We calculated the effective electron mass and band gap of 12 crystals that contain sulfur with PBEsol, using GPAW, and collected the results in the table below. We took structures that had already been relaxed with rev-vdW-DF2. The mean atomic mass in the table comes straight from the formula, not from the calculations.

| crystal | structure | electron mass (mₑ) | mean atomic mass (u) | band gap (eV) |
|---|---|---|---|---|
| Ge2SbS2I3 | Cmcm | 0.21 | 88.98 | 0.7 |
| Sn4SeS3 | Pm | 0.21 | 81.25 | 0.6 |
| Ge3SnSe2S2 | Pm | 0.22 | 69.83 | 0.7 |
| Ge7SnSe6S2 | Pm | 0.23 | 72.82 | 0.6 |
| GeBi3SbS7 | P3m1 | 0.23 | 87.15 | 0.5 |
| Ge2SeS | Pmn2_1 | 0.27 | 64.07 | 0.7 |
| Ge3PbSe3S | Pm | 0.31 | 86.76 | 0.6 |
| Ge3SnSe3S | Pm | 0.31 | 75.70 | 0.6 |
| GeSnSeS | Pm | 0.32 | 75.59 | 0.7 |
| MgPbSeS | P-6m2 | 0.40 | 85.63 | 1.0 |
| HfPtSe2S2 | Pm | 0.51 | 99.27 | 0.5 |
| WS2 | R3m | 0.54 | 82.65 | 1.0 |

If we take only the 8 crystals that contain germanium, the mean effective electron mass is 0.26 mₑ. For the rest it is 0.42 mₑ. The band gap and the effective electron mass appear unrelated in this table, at least in any clear way.